**Point defects in crystals that contain zinc: maximum shift of a host atom, outward shift of the neighbours and maximum gap near the Fermi level**

Below, 10 point defects in crystals that contain zinc with their maximum shift of a host atom, outward shift of the neighbours and maximum gap near the Fermi level, each value calculated at the PBE level in Quantum ESPRESSO.

```
crystal     crystal structure                                                      defect  max. shift of a host atom (Å)  mean outward shift of neighbours (Å)  max. gap near the Fermi level (eV)
Mg3ZnO4                  R-3m                         Mg-on-Zn antisite, cell of 32 atoms                           0.03                                   0.0                                 3.3
MgZnO2                   R-3m                                Zn vacancy, cell of 27 atoms                           0.14                                   0.1                                 2.8
Zn2CdS3                  P3m1                  Zn vacancy (site 1 of 4), cell of 35 atoms                           0.21                                   0.0                                 1.4
Zn3Cd2SeS4                R3m  Zn-on-Cd antisite (next to 3 S and 1 Se), cell of 30 atoms                           0.23                                  -0.2                                 0.7
ZnSnO3                    R32                         Sn-on-Zn antisite, cell of 40 atoms                           0.26                                   0.0                                 0.8
Mg2ZnCdO4              P4/mmm         O vacancy (next to 4 Mg and 2 Zn), cell of 31 atoms                           0.30                                   0.0                                 1.4
ZnBeO2                   P3m1                  O vacancy (next to 1 Be), cell of 35 atoms                           0.31                                   0.3                                 2.4
CaZnF4                 I4_1/a                                Ca vacancy, cell of 23 atoms                           0.56                                   0.3                                 5.3
ZnCd4TeSe4                R3m                  Se vacancy (site 3 of 4), cell of 29 atoms                           0.67                                  -0.3                                 0.2
ZnTe                 wurtzite                                Te vacancy, cell of 35 atoms                           1.34                                  -0.1                                 1.2
```

Maximum gap near the Fermi level tends to follow outward shift of the neighbours: the entries with a larger outward shift of the neighbours mostly show a larger maximum gap near the Fermi level. The tendency breaks for the O vacancy in ZnBeO2 and the Mg-on-Zn antisite in Mg3ZnO4. Although the outward shift of the neighbours of the O vacancy in ZnBeO2 (0.3 Å) is larger than that of the Mg-on-Zn antisite in Mg3ZnO4 (0.0 Å), the maximum gap near the Fermi level of the O vacancy in ZnBeO2 (2.4 eV) is smaller than that of the Mg-on-Zn antisite in Mg3ZnO4 (3.3 eV).